The table lists the minimum direct gaps of 12 crystals of space group P3m1, calculated with BLYP in SIESTA 5.4.2. Before these calculations, the crystal structures had been relaxed with PBE. The mean atomic mass follows from the formula alone and was not calculated.

\begin{tabular}{lrr}
\hline
crystal & mean atomic mass (u) & minimum direct gap (eV) \\
\hline
SiSnC2 & 42.70 & 1.9 \\
GeSiC2 & 31.18 & 3.5 \\
Cd2HgSeS2 & 94.75 & 0.3 \\
Zn2Cd3HgTe6 & 119.51 & 0.3 \\
ScAlN2 & 24.99 & 3.2 \\
ScInN2 & 46.95 & 1.3 \\
MgZn5O6 & 37.27 & 1.3 \\
YScInN3 & 48.45 & 2.1 \\
ScGaN2 & 35.67 & 2.4 \\
Si2Ge & 42.93 & 0.5 \\
MgSn5O6 & 59.49 & 1.2 \\
Ga5InAsP5 & 57.77 & 0.7 \\
\hline
\end{tabular}

Mean atomic mass and minimum direct gap mostly run opposite: a higher mean atomic mass usually comes with a smaller minimum direct gap. Compare YScInN3 and MgZn5O6: the mean atomic mass of YScInN3 is higher (48.45 u against 37.27 u), but its minimum direct gap is larger (2.1 eV against 1.3 eV).

MgSn5O6 and Si2Ge are another exception: MgSn5O6 has the higher mean atomic mass (59.49 u against 42.93 u), but its minimum direct gap is larger (1.2 eV against 0.5 eV). Down the group, the minimum direct gap falls step by step: ScAlN2 3.2 eV, ScGaN2 2.4 eV, ScInN2 1.3 eV. With 42.70 u and 42.93 u, SiSnC2 and Si2Ge are close in mean atomic mass, while their minimum direct gap is clearly apart (1.9 eV and 0.5 eV). Averaged over the 4 crystals that contain nitrogen, the minimum direct gap is 2.2 eV. For the others it is 1.2 eV.